The 11 crystals that contain zirconium in this table are compared by mean nearest-neighbour distance and formation energy. The calculations used r2SCAN and were run in VASP 6.6.1.

\begin{tabular}{lrrr}
\hline
crystal & structure & mean nearest-neighbour distance (Å) & formation energy (eV/atom) \\
\hline
Zr2NbO6 & P-3m1 & 2.17 & -3.34 \\
ZrTaZnPt & P4mm & 2.80 & -0.37 \\
ZrSnTeS3 & P2\_1 & 2.47 & -0.80 \\
ZrHfSe4 & P2\_1/m & 2.70 & -1.47 \\
ZrNbW2N4 & Pmm2 & 2.18 & -0.92 \\
Sr3Zr2PbO9 & P4/mmm & 2.25 & -3.01 \\
ZrHfGe2O6 & Pmm2 & 2.04 & -2.48 \\
ZrSiGe & F222 & 2.69 & -0.52 \\
Y2Sc2ZrHfO10 & Cm & 2.08 & -3.86 \\
ZrTiFe2Pb2Bi2O12 & C2 & 2.00 & -2.05 \\
ZrTiAl6 & P4/nmm & 2.78 & -0.48 \\
\hline
\end{tabular}

- No crystal in the table exceeds the formation energy of ZrTaZnPt, which is -0.37 eV/atom, and none falls below that of Y2Sc2ZrHfO10, which is -3.86 eV/atom.
- As a rule, a higher formation energy goes with a larger mean nearest-neighbour distance, though not in every case.
- The tendency does not hold for ZrTiFe2Pb2Bi2O12 and Zr2NbO6. The formation energy of ZrTiFe2Pb2Bi2O12, -2.05 eV/atom, is higher than that of Zr2NbO6, -3.34 eV/atom, but its mean nearest-neighbour distance, 2.00 Å, is smaller than the 2.17 Å of Zr2NbO6.
- In the same way, the mean nearest-neighbour distance of ZrSnTeS3 (2.47 Å) is smaller than that of ZrHfSe4 (2.70 Å), even though ZrSnTeS3 has the higher formation energy of the two (-0.80 eV/atom and -1.47 eV/atom respectively).
- Averaged over the 5 crystals that contain oxygen, the formation energy is -2.95 eV/atom, compared with -0.76 eV/atom for the rest.